For 13 crystals of four elements, the mean nearest-neighbour distance, transverse speed of sound and longitudinal speed of sound were calculated with PBEsol using the unnamed code, and the results are given in the table. These calculations leave open whether every crystal listed can actually be prepared. Some of them exist only on paper.

| crystal | structure | mean nearest-neighbour distance (Å) | transverse speed of sound (km/s) | longitudinal speed of sound (km/s) |
|---|---|---|---|---|
| HfV3CN3 | P4mm | 2.02 | 4.423 | 7.74 |
| AlGa3PN3 | Cm | 2.01 | 4.057 | 7.22 |
| ZrNbMoC2 | R3m | 2.18 | 4.052 | 7.20 |
| ZrHfCO | P4/mmm | 2.28 | 3.607 | 6.40 |
| LaSc2GaO6 | R3 | 2.05 | 3.565 | 6.83 |
| TiNbSiGe | Cmm2 | 2.56 | 3.216 | 6.08 |
| Ba2SnPbO6 | P4/mmm | 2.25 | 3.200 | 5.49 |
| SiGe6Sn4C | Cm | 2.31 | 2.559 | 4.51 |
| IrRuSiGe | P4mm | 2.54 | 2.250 | 5.14 |
| ScGeBiTe4 | Cmme | 2.93 | 1.971 | 3.53 |
| Zn4CdTe4Se | Imm2 | 2.57 | 1.971 | 3.74 |
| GaHgSbTe | R3m | 2.68 | 1.744 | 3.27 |
| AgPdSnSb | P3m1 | 2.74 | 1.723 | 3.75 |

Values of the mean nearest-neighbour distance range from 2.01 Å for AlGa3PN3 to 2.93 Å for ScGeBiTe4. In most cases, the longitudinal speed of sound is lower where the mean nearest-neighbour distance is larger. One deviation is seen for TiNbSiGe compared with SiGe6Sn4C: the mean nearest-neighbour distance is larger for TiNbSiGe (2.56 Å) than for SiGe6Sn4C (2.31 Å), whereas the longitudinal speed of sound of TiNbSiGe (6.08 km/s) is higher than that of SiGe6Sn4C (4.51 km/s). Despite almost equal mean nearest-neighbour distances, 2.56 Å for TiNbSiGe and 2.57 Å for Zn4CdTe4Se, the two differ markedly in longitudinal speed of sound: 6.08 km/s against 3.74 km/s.